Crystals that contain bromine and their band gap, elastic constant C11, elastic constant C12 and elastic constant C13

The table lists the band gap, elastic constant C11, elastic constant C12 and elastic constant C13 of 7 crystals that contain bromine, calculated with PBEsol in VASP 6.6.1.

```
crystal,structure,band gap (eV),C11 (GPa),C12 (GPa),C13 (GPa)
AlSnBrN2,I-4m2,0.307,182.28,70,85.57
NaAgBr2,R-3m,1.994,48.28,27,26.02
AgBr,wurtzite,0.909,42.84,35,32.65
BaBrF,P4/nmm,4.685,70.88,27,34.82
KZrPBr2,P-6m2,0.281,56.05,56,15.79
Sc3C2Br,P-3m1,0.430,243.61,66,43.29
K4HBr3,P4/mmm,3.103,25.59,15,4.75
```

A higher elastic constant C12 is, for most entries, accompanied by a smaller band gap. This does not apply to every pair. AlSnBrN2 has a higher elastic constant C12 than KZrPBr2 (70 GPa and 56 GPa) and nevertheless a larger band gap (0.307 eV and 0.281 eV). BaBrF and KZrPBr2 mark the two ends of the band gap range, at 4.685 eV and 0.281 eV respectively.